Band gaps of crystals that contain indium

Below are band gaps of 8 crystals that contain indium. They come from mBEEF calculations run in VASP 6.6.1. The geometries used here were relaxed with r2SCAN first. The formula of each crystal fixes its mean atomic mass. The calculations play no part in it.

| crystal | structure | mean atomic mass (u) | band gap (eV) |
|---|---|---|---|
| In6Sb5P | Pmm2 | 111 | 0.0 |
| In2Co | Fddd | 96 | 0.0 |
| InCu5Sn2 | Pmm2 | 84 | 0.0 |
| InCuSeS | C2 | 72 | 0.0 |
| Al2In3N5 | I-4m2 | 47 | 0.9 |
| Al2In3P5 | I-4m2 | 55 | 1.8 |
| MgGaInO4 | R3m | 39 | 2.8 |
| LiInSi2O6 | C2/c | 27 | 4.7 |

On the whole, the mean atomic mass drops as the band gap rises. One exception involves Al2In3P5 and Al2In3N5. Of the two, Al2In3P5 has the larger band gap, 1.8 eV to 0.9 eV. Its mean atomic mass, at 55 u, is higher than the 47 u of Al2In3N5.